# Films that contain sulfur: calculated mean nearest-neighbour distance and surface energy

We calculated the mean nearest-neighbour distance and surface energy of 17 films that contain sulfur with PET-OMat-S+D3(BJ) in UPET. The table gives the values.

```
crystal            crystal structure    film  mean nearest-neighbour distance (Å)  surface energy (J/m²)
Li2ScBiS4(010)                  C2/m   5.7 Å                                2.479                    1.1
ZnS(11-20)                       R3m   7.6 Å                                2.280                    0.7
RbGdS2(11-20)                   R-3m   4.1 Å                                2.796                    0.6
Zn4SeS3(11-20)                  P3m1   7.7 Å                                2.302                    0.6
Ag2S(100)                       Cmcm   9.3 Å                                2.453                    0.6
CdS(110)                 zinc blende  10.5 Å                                2.505                    0.6
BeCdSeS(11-20)                   R3m   5.8 Å                                2.186                    0.6
SnS2(001)                      Fd-3m  10.4 Å                                2.532                    0.5
Zn3Cd2SeS4(11-20)                R3m   8.0 Å                                2.366                    0.5
CdZnS2(11-20)                   P3m1   9.8 Å                                2.380                    0.5
AgAuS(100)                      Cmcm   4.5 Å                                2.357                    0.5
CdHgS2(11-20)                   P3m1   6.2 Å                                2.481                    0.4
ZnHgS2(11-20)                   P3m1   5.9 Å                                2.341                    0.4
HgS(110)                 zinc blende  10.4 Å                                2.526                    0.4
CdHgSeS(11-20)                   R3m   4.2 Å                                2.514                    0.3
TaAgS3(001)                     Pnma  18.4 Å                                2.373                    0.3
Be2CdHgS4(11-20)                P3m1   7.5 Å                                2.213                    0.3
```

The mean nearest-neighbour distance did not follow the surface energy in any clear way across these crystals. RbGdS2(11-20) gave the largest mean nearest-neighbour distance of all the crystals listed (2.796 Å), and BeCdSeS(11-20) gave the smallest mean nearest-neighbour distance (2.186 Å).